## Films that contain tin, density of states near the Fermi level and work function

The table gives density of states near the Fermi level and work function for 19 films that contain tin, calculated with PBE in SIESTA 5.4.2. Relaxation of the structures was done earlier, with PBEsol.

```
crystal           crystal structure                     film  DOS within 0.2 eV of the Fermi level (states/eV per atom)  work function (eV)
Ag3Sn(100)                     Pmmn                    7.2 Å                                                        0.3                4.30
Cu3Sn(100)                     Pmmn                    8.5 Å                                                        0.3                4.48
Cu2AgSn(100)                 Pmn2_1                    6.7 Å                                                        0.4                4.45
CuPtSn2(11-20)                P-3m1                    4.1 Å                                                        0.4                4.12
Si2GeSnC2(11-20)               P3m1                    7.0 Å                                                        0.4                4.56
CuAu2Sn(110)                   P4mm                    5.0 Å                                                        0.5                4.60
AuSn2Sb2(010)                  Aea2                    6.6 Å                                                        0.6                4.14
MnNi2Sn(110)                Heusler                    8.4 Å                                                        0.6                4.16
Ti5Sn2Sb8(101)                    –  11 Å, Sn at the surface                                                        0.6                3.81
Ni3Ag2Sn2(001)                 C2/m                   10.0 Å                                                        0.6                4.01
Ni2CuSn(100)                   Ama2                    8.5 Å                                                        0.7                4.47
CoCu3Sn4(10-10)               P-3m1                    7.0 Å                                                        0.7                3.97
TiCo2Sn(110)                Heusler                    8.5 Å                                                        0.8                3.97
SnPb(11-20)                    R-3m                    5.1 Å                                                        0.8                3.85
Rh2IrSn(100)                 I4/mmm                    7.9 Å                                                        0.9                4.67
LuAuSn(110)            half-Heusler                    7.0 Å                                                        0.9                3.80
ZnIrRuSn(110)                  P4mm                    6.6 Å                                                        1.0                4.54
FeRu2Sn(110)                Heusler                    8.7 Å                                                        1.0                4.35
Mn3Sn(0001)                P6_3/mmc                    6.4 Å                                                        1.2                4.19
```

Rh2IrSn(100) has the largest work function in the table, 4.67 eV. The smallest belongs to LuAuSn(110), with 3.80 eV. Knowing the density of states near the Fermi level of a crystal here says little about its work function.